**Results for crystals of the NiAs type: shear modulus, bulk modulus, Fermi velocity and lattice parameter c**

For 9 crystals of the NiAs type, the table gives the shear modulus, bulk modulus, Fermi velocity and lattice parameter c as calculated with PBEsol in VASP 6.6.1.

```
crystal  shear modulus (GPa)  bulk modulus (GPa)  mean Fermi velocity (×10⁵ m/s)  c (Å)
TaC                      184              315.91                             4.7   5.53
CoRh                     117              227.86                             3.0   8.31
HfC                      141              227.60                             4.8   5.71
VP                       114              186.16                             2.6   6.25
NiSi                      48              181.06                             7.2   4.75
ZrS                       91              153.57                             4.0   7.02
CoBi                      60              124.01                             4.1   5.25
AuSn                      23               90.40                            11.4   5.54
LaI                       36               52.13                             4.0   9.45
```

In the table, the largest lattice parameter c belongs to LaI (9.45 Å) and the smallest lattice parameter c to NiSi (4.75 Å). A larger lattice parameter c mostly goes with a lower Fermi velocity. An exception is LaI: its lattice parameter c is larger than that of VP (9.45 Å against 6.25 Å), yet its Fermi velocity is higher (4.0 ×10⁵ m/s against 2.6 ×10⁵ m/s).